**Films with (100) faces: work function and density of states near the Fermi level**

Listed below are 10 films with (100) faces together with their work function and density of states near the Fermi level, as obtained from calculations with PBE in GPAW.

| crystal | crystal structure | film | work function (eV) | DOS within 0.2 eV of the Fermi level (states/eV per atom) |
|---|---|---|---|---|
| Fe2Ni2Pt(100) | – | 7 Å, Pt at the surface | 4.88 | 1.1 |
| MoP2(100) | C2/m | 14.9 Å | 4.59 | 0.4 |
| W2MoSi6(100) | C2/m | 3.9 Å | 4.49 | 1.1 |
| Al3In(100) | I4/mmm | 8.4 Å | 4.21 | 0.5 |
| ZrNiGe2(100) | Pmn2_1 | 5.9 Å | 4.15 | 0.6 |
| Hf2VC3(100) | C2/m | 20.3 Å | 3.95 | 0.3 |
| CaGa3Si(100) | I4mm | 6.8 Å | 3.95 | 0.3 |
| Ti2SiC(100) | P2_1/m | 9.3 Å | 3.49 | 0.8 |
| Hf3CN2(100) | C2/m | 14.6 Å | 3.37 | 0.4 |
| CsRb(100) | P4/mmm | 10.4 Å | 2.09 | 1.1 |

The work function ranges from 2.09 eV for CsRb(100) to 4.88 eV for Fe2Ni2Pt(100). Knowledge of the density of states near the Fermi level of a crystal in this table gives little indication of its work function.